I calculated the mean nearest-neighbour distance and surface energy of 16 films with (0001) faces with SevenNet-l3i5, using SevenNet 0.13.0, and the values are collected below.

| crystal | crystal structure | film | mean nearest-neighbour distance (Å) | surface energy (J/m²) |
|---|---|---|---|---|
| MgTiO3(0001) | R-3 | 9.2 Å | 1.90 | 1.0 |
| Sc2O3(0001) | R-3c | 4.7 Å | 1.96 | 1.3 |
| ScCd3(0001) | P6_3/mmc | 7.2 Å | 3.05 | 0.7 |
| Al2Ni9Ge(0001) | P-3m1 | 6.1 Å | 2.49 | 1.9 |
| LuOF(0001) | R-3m | 18.6 Å | 2.27 | 1.1 |
| V2Mn(0001) | CdI2 type | 7.8 Å | 2.47 | 3.0 |
| TaGe2(0001) | P6_222 | 4.5 Å | 2.68 | 1.3 |
| Ni3Sn(0001) | P6_3/mmc | 6.3 Å | 2.57 | 1.3 |
| MgSiO3(0001) | R-3 | 4.6 Å | 1.82 | 1.0 |
| Al2O3(0001) | R-3c | 4.4 Å | 1.75 | 1.6 |
| Co(0001) | hcp | 13.9 Å | 2.46 | 1.8 |
| Mg3Ag(0001) | P6_3/mmc | 4.9 Å | 2.93 | 0.5 |
| Ti2O3(0001) | R-3c | 4.6 Å | 1.92 | 1.1 |
| TaSi2(0001) | P6_222 | 11.0 Å | 2.60 | 1.7 |
| Lu2O3(0001) | P-3m1 | 17.2 Å | 2.22 | 0.8 |
| Ti3Sn(0001) | P6_3/mmc | 9.4 Å | 2.82 | 1.1 |

In this table I see no clear relation between the surface energy and the mean nearest-neighbour distance.